What follows are calculated maximum atomic spin moment, volume per atom and density for 13 crystals that contain manganese. I did the calculations in VASP at the r2SCAN level. Keep in mind that the mean atomic mass is not a computed result. It is fixed by the composition.

\begin{tabular}{lrrrrr}
\hline
crystal & structure & max. spin moment of an atom (μB) & mean atomic mass (u) & volume per atom (Å³) & density (g/cm³) \\
\hline
CaMgMn3O8 & Cm & 2.9 & 27.48 & 10.805 & 4.223 \\
VMnCuO4 & Cmcm & 4.4 & 33.35 & 11.430 & 4.844 \\
V2MnGaCo4 & I4mm & 3.4 & 57.78 & 11.799 & 8.133 \\
Sr3Mn2O7 & I4/mmm & 2.7 & 40.39 & 12.124 & 5.532 \\
VMnCuF6 & P4\_2nm & 4.6 & 31.49 & 12.424 & 4.209 \\
MnFePd6 & P4/mmm & 4.1 & 93.66 & 14.625 & 10.634 \\
MnCu2Sn & Cmcm & 3.9 & 75.19 & 15.012 & 8.317 \\
CsMnF3 & cubic perovskite & 4.6 & 48.97 & 16.153 & 5.034 \\
Rb2MnF6 & Fm-3m & 2.8 & 37.76 & 16.780 & 3.737 \\
MnAuSi & half-Heusler & 4.1 & 93.33 & 17.887 & 8.665 \\
MnAuSb & half-Heusler & 4.4 & 124.56 & 22.076 & 9.369 \\
La2MnAlSe6 & Fm-3m & 3.8 & 83.36 & 23.864 & 5.800 \\
BaMnSb2 & I4/mmm & 4.2 & 108.95 & 31.002 & 5.835 \\
\hline
\end{tabular}

The spread in density is set by MnFePd6, at 10.634 g/cm³, and Rb2MnF6, at 3.737 g/cm³. As far as I can see, mean atomic mass and density tend to rise together here. Rb2MnF6 and CaMgMn3O8 don't fit the trend. Although Rb2MnF6 has the higher mean atomic mass (37.76 u versus 27.48 u), its density is lower: 3.737 g/cm³ against 4.223 g/cm³. I should explain why Rb2MnF6 is less dense than CaMgMn3O8 when its atoms are heavier. Its volume per atom is 16.780 Å³, compared with 10.805 Å³ for CaMgMn3O8, and that outweighs the extra mass. Among the 3 crystals that contain fluorine, the mean density is 4.327 g/cm³, compared with 7.135 g/cm³ for the remaining ones.